Calculated with PET-OMAD-S in UPET, the lattice parameter a and Debye temperature of 10 crystals with the cubic perovskite structure are collected in the table below.

```
crystal	a (Å)	elastic Debye temperature (K)
RbSnI3	6.1091	114
NaZnF3	3.9932	410
RbZnF3	4.1077	382
SrSnO3	4.0588	531
KZnF3	4.0539	421
RbCdCl3	5.1735	225
LaGaSe3	4.9597	237
BaTaO3	4.0747	453
CaNbO3	3.9837	520
BaNbO3	4.0796	509
```

Crystals with a higher Debye temperature mostly have a smaller lattice parameter a. An exception is BaNbO3 against NaZnF3: BaNbO3 has the higher Debye temperature of the two (509 K against 410 K), yet its lattice parameter a of 4.0796 Å is larger than that of NaZnF3 (3.9932 Å). Down one group of the periodic table, the series NaZnF3 410 K, KZnF3 421 K, RbZnF3 382 K shows a Debye temperature that goes up at some steps and down at others.